The table holds calculated lattice parameter a and formation energy for 6 crystals of space group I4/mmm that contain phosphorus. The method was SevenNet-0, and the program was SevenNet. The mean atomic mass is not a calculated result. It follows from the formula.

```
crystal  mean atomic mass (u)  a (Å)  formation energy (eV/atom)
LaFe2P2                 62.51   3.82                       -1.04
SrFe2P2                 52.25   3.84                       -0.88
BaMnAsP                 74.54   3.88                       -0.75
BaMnSbP                 86.25   4.15                       -0.65
In3Sb2P                103.16   4.17                        0.02
BaMnBiP                108.06   4.38                       -0.61
```

Sort the crystals by lattice parameter a. The formation energy then mostly grows as well. So a larger lattice parameter a tends to mean a higher formation energy. The trend fails for BaMnBiP and In3Sb2P. Their lattice parameter a values are 4.38 Å and 4.17 Å. Their formation energy values are -0.61 eV/atom and 0.02 eV/atom. The formation energy of BaMnBiP is lower, although its lattice parameter a is larger. The formation energy ranges from -1.04 eV/atom for LaFe2P2 to 0.02 eV/atom for In3Sb2P.

A calculation like this does not show that a crystal can be made. Some of these crystals exist only on paper.